# Calculated densities of states near the Fermi level of crystals that contain oxygen

Using GPAW 26.7.0 with r2SCAN, we calculated the densities of states near the Fermi level of 7 crystals that contain oxygen. The results are tabulated here. Prior to these calculations, the geometries were relaxed using LDA. Unlike the other columns, the mean atomic mass comes from the formula alone.

| crystal | DOS within 0.2 eV of the Fermi level (states/eV per atom) | mean atomic mass (u) |
|---|---|---|
| La2AlRuO6 (Fm-3m) | 0.44 | 50.19 |
| HfWO4 (I-4m2) | 0.37 | 71.05 |
| SrNbSeO2 (P4/mmm) | 0.30 | 58.30 |
| VRuO4 (Cmmm) | 0.52 | 36.00 |
| SrWSeO2 (P4/mmm) | 0.52 | 76.49 |
| La2RuBiO6 (Fm-3m) | 0.36 | 68.39 |
| La2TiBiO6 (Fm-3m) | 0.70 | 63.07 |

Across the set, density of states near the Fermi level spans 0.30 states/eV per atom (SrNbSeO2) to 0.70 states/eV per atom (La2TiBiO6). In this set, density of states near the Fermi level and mean atomic mass appear unrelated.